### Maximum shift of a host atom, outward shift of the neighbours, gap between filled and empty levels and defect formation energy of point defects in crystals that contain zinc

For 6 point defects in crystals that contain zinc I have computed the maximum shift of a host atom, outward shift of the neighbours, gap between filled and empty levels and defect formation energy with PBEsol, using VASP. The results are collected in the table below.

```
crystal,crystal structure,defect,max. shift of a host atom (Å),mean outward shift of neighbours (Å),gap between filled and empty levels (eV),defect formation energy (eV)
MgZn3O4,Pm-3m,"Zn-on-Mg antisite, cell of 32 atoms",0.02,0.02,1.1,2.960
Mg2ZnO3,P-3m1,"Mg-on-Zn antisite, cell of 24 atoms",0.02,-0.02,3.3,-2.916
ZnCd2HgTe4,P3m1,"Hg-on-Zn antisite, cell of 32 atoms",0.14,0.13,0.1,0.399
ZnBeSe2,R3m,"Be-on-Zn antisite, cell of 28 atoms",0.17,-0.16,2.4,-0.376
MgZn2Te3,P-4m2,"Zn vacancy (site 1 of 2), cell of 23 atoms",0.26,-0.20,0.0,2.483
Zn3Hg3TeSe5,P3m1,"Hg vacancy (next to 1 Se and 3 Te), cell of 35 atoms",0.46,-0.43,0.0,0.310
```

If I take only the 3 crystals that contain tellurium, the mean gap between filled and empty levels comes to 0.0 eV. The remaining crystals give a mean of 2.3 eV. I find that gap between filled and empty levels and maximum shift of a host atom tend to move in opposite directions: where the gap between filled and empty levels is larger, the maximum shift of a host atom is usually smaller. A counterexample: the Be-on-Zn antisite in ZnBeSe2 (gap between filled and empty levels 2.4 eV, maximum shift of a host atom 0.17 Å) and the Zn-on-Mg antisite in MgZn3O4 (gap between filled and empty levels 1.1 eV, maximum shift of a host atom 0.02 Å). The gap between filled and empty levels of the Be-on-Zn antisite in ZnBeSe2 is larger, yet its maximum shift of a host atom is larger.